## Calculated minimum direct gap, density and volume per atom for crystals that contain strontium

Listed here are 6 crystals that contain strontium together with their minimum direct gap, density and volume per atom, each obtained from a PBE+SOC calculation in SIESTA.

| crystal | structure | minimum direct gap (eV) | density (g/cm³) | volume per atom (Å³) |
|---|---|---|---|---|
| SrTiO3 | Amm2 | 2.463 | 5.0 | 12.3 |
| SrO | rock salt | 3.378 | 4.9 | 17.6 |
| SrTiO3 | cubic perovskite | 2.159 | 5.0 | 12.2 |
| SrTiO3 | P4mm | 2.341 | 5.0 | 12.3 |
| SrTiO3 | R3m | 2.535 | 5.0 | 12.3 |
| BaSrNF | R3m | 1.700 | 5.0 | 21.5 |

No crystal here exceeds SrO in minimum direct gap, and none falls below BaSrNF, whose value of 1.700 eV compares with 3.378 eV for SrO. Sorting the table by minimum direct gap shows the density changing in the opposite direction in most cases, if not in all.